## Table: mean nearest-neighbour distance and surface energy for films with (001) faces that contain platinum

The table below lists the mean nearest-neighbour distance and surface energy of 13 films with (001) faces that contain platinum, which I calculated with EAM in LAMMPS.

| crystal | crystal structure | film | mean nearest-neighbour distance (Å) | surface energy (J/m²) |
|---|---|---|---|---|
| AuPt3(001) | C2/c | 9.1 Å | 2.7564 | 1.073 |
| Au8Pt(001) | I4/mmm | 8.1 Å | 2.7530 | 1.101 |
| Pd2Pt(001) | I4/mmm | 5.9 Å | 2.7329 | 1.388 |
| Ag2Pt3(001) | C2/m | 13.5 Å | 2.7210 | 1.482 |
| Pt(001) | fcc | 7.8 Å | 2.6784 | 1.652 |
| Al2Cu2Pt(001) | C2/m | 13.4 Å | 2.5925 | 1.697 |
| Pd3Pt2(001) | Immm | 20.9 Å | 2.7076 | 1.759 |
| Pd2Pt3(001) | C2/m | 8.7 Å | 2.7062 | 2.033 |
| Co3Ni2Pt(001) | I4_1/amd | 21.0 Å | 2.5049 | 2.038 |
| Fe2CoPt(001) | Cmcm | 6.1 Å | 2.4355 | 2.281 |
| Pt2Mo(001) | Immm | 4.1 Å | 2.6006 | 2.443 |
| CoNiPt(001) | P2/m | 19.2 Å | 2.5147 | 2.563 |
| Ni3CuPt2(001) | P2/m | 18.7 Å | 2.5189 | 2.569 |

- On the whole, crystals with a larger mean nearest-neighbour distance have a lower surface energy, though the rule is not strict.
- Not every pair fits. For Ni3CuPt2(001) and Fe2CoPt(001) the mean nearest-neighbour distance is 2.5189 Å and 2.4355 Å, the surface energy 2.569 J/m² and 2.281 J/m², so Ni3CuPt2(001) has the higher surface energy in spite of its larger mean nearest-neighbour distance.
- Here is another case that does not fit. Compared with Pt(001), Pd3Pt2(001) has the larger mean nearest-neighbour distance, 2.7076 Å against 2.6784 Å, and still its surface energy is higher: 1.759 J/m² as opposed to 1.652 J/m².